Below are calculated bulk modulus and Young's modulus for 13 crystals that contain phosphorus. The values come from PET-OMAD-S calculations run in UPET.

<table>
<tr><th>crystal</th><th>structure</th><th>bulk modulus (GPa)</th><th>Young's modulus (GPa)</th></tr>
<tr><td>Ta3Nb3PN5</td><td>C2</td><td>285.4</td><td>427.6</td></tr>
<tr><td>TaVMoP3</td><td>P-6</td><td>197.3</td><td>302.3</td></tr>
<tr><td>Al2PN</td><td>R-3m</td><td>157.7</td><td>146.2</td></tr>
<tr><td>Sc5PN4</td><td>C2/m</td><td>148.2</td><td>265.0</td></tr>
<tr><td>SrRh2P2</td><td>I4/mmm</td><td>82.0</td><td>95.7</td></tr>
<tr><td>Ga2CuPS2</td><td>I-4m2</td><td>81.3</td><td>95.5</td></tr>
<tr><td>GaAlP2</td><td>P3m1</td><td>79.6</td><td>108.5</td></tr>
<tr><td>Al2Ga4As3P3</td><td>P3m1</td><td>71.2</td><td>99.7</td></tr>
<tr><td>Al2GaAs2P</td><td>P3m1</td><td>70.9</td><td>97.0</td></tr>
<tr><td>Al3In3As2P4</td><td>Cm</td><td>67.8</td><td>84.6</td></tr>
<tr><td>In5Sb2P3</td><td>I-4m2</td><td>53.6</td><td>59.7</td></tr>
<tr><td>KZnP</td><td>P6_3/mmc</td><td>38.4</td><td>65.5</td></tr>
<tr><td>Na6AsPSe8</td><td>P-4</td><td>21.1</td><td>24.2</td></tr>
</table>

Across the table, bulk modulus and Young's modulus largely rise together. The trend does not hold for SrRh2P2 compared with GaAlP2. With a bulk modulus of 82.0 GPa against 79.6 GPa, SrRh2P2 still has the lower Young's modulus, 95.7 GPa against 108.5 GPa. The highest bulk modulus belongs to Ta3Nb3PN5 and the lowest bulk modulus to Na6AsPSe8.